**Overview of the calculated band gap and mean nearest-neighbour distance of films that contain beryllium**

Calculations with PBEsol, carried out in VASP 6.6.1, provided the band gap and mean nearest-neighbour distance of the 13 films that contain beryllium given in the table.

| crystal | crystal structure | film | band gap (eV) | mean nearest-neighbour distance (Å) |
|---|---|---|---|---|
| BeCd4Te3Se2(010) | Cm | 8.6 Å | 1.59 | 2.518 |
| VBeOs4Si2(110) | – | 8 Å, V at the surface | 0.00 | 2.458 |
| BeOs4Si2Ge(110) | – | 8 Å, Ge at the surface | 0.00 | 2.448 |
| HfBe2(11-20) | P6/mmm | 7.5 Å | 0.00 | 2.310 |
| BeGaFe2Ni2Si2(110) | – | 8 Å, Ga at the surface | 0.00 | 2.300 |
| Be3Te2S(110) | – | 12 Å, S at the surface | 1.48 | 2.257 |
| VBe2(10-10) | P6_3/mmc | 11.3 Å | 0.00 | 2.208 |
| BeSe(110) | zinc blende | 9.1 Å | 2.04 | 2.183 |
| Be4CdSe5(100) | I-4m2 | 3.7 Å | 2.15 | 2.172 |
| ZrBeB(11-20) | – | 8 Å, Be at the surface | 0.00 | 2.082 |
| Mg2Be4P3N(010) | Cm | 3.5 Å | 2.35 | 1.962 |
| ZnBe3O4(110) | Amm2 | 5.1 Å | 2.96 | 1.581 |
| BeO(11-20) | wurtzite | 4.0 Å | 5.28 | 1.564 |

In general, a larger band gap is accompanied by a smaller mean nearest-neighbour distance. This trend is not followed by BeCd4Te3Se2(010) and VBe2(10-10). For BeCd4Te3Se2(010), the band gap is 1.59 eV and the mean nearest-neighbour distance is 2.518 Å, while for VBe2(10-10) they are 0.00 eV and 2.208 Å. Thus the band gap of BeCd4Te3Se2(010) is larger, but its mean nearest-neighbour distance is larger. The mean nearest-neighbour distance is largest for BeCd4Te3Se2(010) (2.518 Å) and smallest for BeO(11-20) (1.564 Å).